Summary of surface energy and mean nearest-neighbour distance across films with (010) faces

Calculated surface energy and mean nearest-neighbour distance for 12 films with (010) faces are tabulated here. Method: PET-MAD-S 1.6, program: UPET 0.3.1.

```
crystal          crystal structure    film  surface energy (J/m²)  mean nearest-neighbour distance (Å)
YTlBr4(010)                   Cmmm  10.5 Å                   0.04                                2.883
GeSnSb2Te5(010)                 Cm  12.4 Å                   0.11                                2.849
Ag2SnTe2Se(010)             Cmc2_1  13.4 Å                   0.15                                2.673
PbCl2(010)                    Pnma   9.0 Å                   0.16                                2.756
AlAgSeS(010)                    Cc   8.3 Å                   0.46                                2.353
TiSi(010)                     Cmmm   6.3 Å                   1.28                                2.614
CuAu(010)                     C2/m   9.6 Å                   1.32                                2.622
MgZnO2(010)                     Cm   6.6 Å                   1.35                                1.903
Pd3P(010)                     Pnma  11.1 Å                   1.45                                2.323
WSiGe(010)                    Cmmm  12.1 Å                   1.61                                2.580
ZrTiSi2(010)                P2_1/m   7.4 Å                   1.98                                2.503
ScInN2(010)                   C2/m   6.5 Å                   2.24                                2.122
```

Where the surface energy is higher, the mean nearest-neighbour distance is smaller in most cases. The comparison between ZrTiSi2(010) and MgZnO2(010) breaks the pattern. The surface energy is 1.98 J/m² for ZrTiSi2(010) and 1.35 J/m² for MgZnO2(010), but the mean nearest-neighbour distance of ZrTiSi2(010), 2.503 Å, is larger than the 1.903 Å found for MgZnO2(010). The mean nearest-neighbour distance ranges from 1.903 Å for MgZnO2(010) to 2.883 Å for YTlBr4(010).